## Computed formation energy and net spin moment per atom for crystals of space group Ama2

Here are the calculated formation energy and net spin moment per atom of 9 crystals of space group Ama2. Method: PBEsol, run in VASP. Mean atomic masses come from the formulas, not from the calculations.

```
crystal     formation energy (eV/atom)  mean atomic mass (u)  net moment per atom (μB)
LaZnCo2Ni2                       -0.17                  73.3                      0.39
Mn2CuSn                           0.11                  73.0                      1.11
Fe3RuW2                           0.01                 106.0                      0.37
MnCu2Sn                           0.09                  75.2                      0.66
CoCuAg2                           0.30                  84.6                      0.35
Mn2FeGe                          -0.12                  59.6                      1.17
Fe2PbO4                          -1.10                  54.7                      1.41
Cr2PtW                           -0.01                 120.7                      0.17
Mn2FeSn                           0.06                  71.1                      1.29
```

The net spin moment per atom and the mean atomic mass mostly run against each other: a larger net spin moment per atom usually means a lower mean atomic mass. The trend fails for Fe3RuW2 and CoCuAg2. Fe3RuW2 has the larger net spin moment per atom of the two, 0.37 μB against 0.35 μB. Still, its mean atomic mass is higher, at 106.0 u against 84.6 u.